### Minimum direct gap and effective electron mass of crystals that contain selenium

The table lists the minimum direct gap and effective electron mass of 8 crystals that contain selenium, calculated with PBEsol in FLEUR MaX-R8.1. These calculations use structures previously relaxed with r2SCAN.

| crystal | minimum direct gap (eV) | electron mass (mₑ) |
|---|---|---|
| La2Se2S (P-3m1) | 1.7 | 0.565 |
| Pb2SeS (P-4m2) | 0.9 | 0.445 |
| Ca3SeS2 (P-3m1) | 2.8 | 0.405 |
| Cu2Se (Pn-3m) | 1.6 | 0.344 |
| Sn2SeO3 (R-3m) | 1.7 | 0.267 |
| MgCdSeS (Pmm2) | 1.5 | 0.163 |
| Zn2BeSe2S (P3m1) | 1.8 | 0.151 |
| Zn3SeS2 (I-4m2) | 1.6 | 0.137 |

The minimum direct gap does not follow the effective electron mass in any clear way here. At 2.8 eV, the minimum direct gap of Ca3SeS2 is the largest in the table. At 0.9 eV, that of Pb2SeS is the smallest.